We calculated the density of states near the Fermi level and work function of 9 films with (111) faces with PBEsol, running GPAW, and the values are set out in the table below. Relaxation of the crystal structures had been carried out earlier, with PBE.

| crystal | crystal structure | film | DOS within 0.2 eV of the Fermi level (states/eV per atom) | work function (eV) |
|---|---|---|---|---|
| Pt(111) | – | 12 Å, Pt at the surface | 2.1 | 5.80 |
| Pd(111) | fcc | 15.9 Å | 2.3 | 5.36 |
| Cu3Pt(111) | Cu3Au type | 10.8 Å | 0.4 | 5.04 |
| Ag(111) | fcc | 4.8 Å | 0.3 | 4.71 |
| NiSi2(111) | fluorite | 15.7 Å | 0.3 | 4.65 |
| TaAg3(111) | Cu3Au type | 9.6 Å | 1.6 | 4.50 |
| TiH2(111) | fluorite | 23.0 Å | 0.6 | 4.24 |
| CeSn3(111) | – | 8 Å, Ce at the surface | 2.0 | 3.95 |
| K(111) | bcc | 12.1 Å | 0.8 | 2.25 |

Of all the crystals listed, Pt(111) had the largest work function and K(111) the smallest. Between the density of states near the Fermi level and the work function, no clear relation could be made out for these crystals.